Point defects in crystals that contain tellurium: calculated distance to the site's neighbours and maximum gap near the Fermi level

The table below gives the distance to the site's neighbours and maximum gap near the Fermi level for 9 point defects in crystals that contain tellurium, all of them calculated with r2SCAN in the unnamed plane-wave code.

```
crystal   crystal structure                             defect  mean distance to neighbours (Å)  max. gap near the Fermi level (eV)
WMoTe4                    –  Bi-doped, sheet, cell of 36 atoms                           2.8652                                1.05
SrTe              rock salt         Hg-doped, cell of 32 atoms                           3.2372                                1.05
ZnCd2Te3               Imm2         Ga-doped, cell of 30 atoms                           2.7945                                0.99
ZnTe                 P6_422                           16.7% Hg                           3.0019                                0.96
Sb2Te3                    –  Bi-doped, sheet, cell of 35 atoms                           3.0022                                0.84
Mo3Te4                  R-3         Cr-doped, cell of 28 atoms                           2.6810                                0.67
Zn5TeSe4              I-4m2                             10% Sb                           2.9165                                0.63
InCuTe2               I-42d          S-doped, cell of 32 atoms                           2.4410                                0.37
Bi2TeO2              I4/mmm                             10% Sb                           2.1374                                0.25
```

I observe a general tendency for the maximum gap near the Fermi level to be larger in crystals whose distance to the site's neighbours is larger, with some exceptions. This does not hold for Bi-doped Sb2Te3 and Bi-doped WMoTe4. Although Bi-doped Sb2Te3 has the larger distance to the site's neighbours (3.0022 Å against 2.8652 Å), its maximum gap near the Fermi level (0.84 eV) is smaller than that of Bi-doped WMoTe4 (1.05 eV). I find the largest distance to the site's neighbours for Hg-doped SrTe (3.2372 Å) and the smallest distance to the site's neighbours for Bi2TeO2 with 10% Sb (2.1374 Å).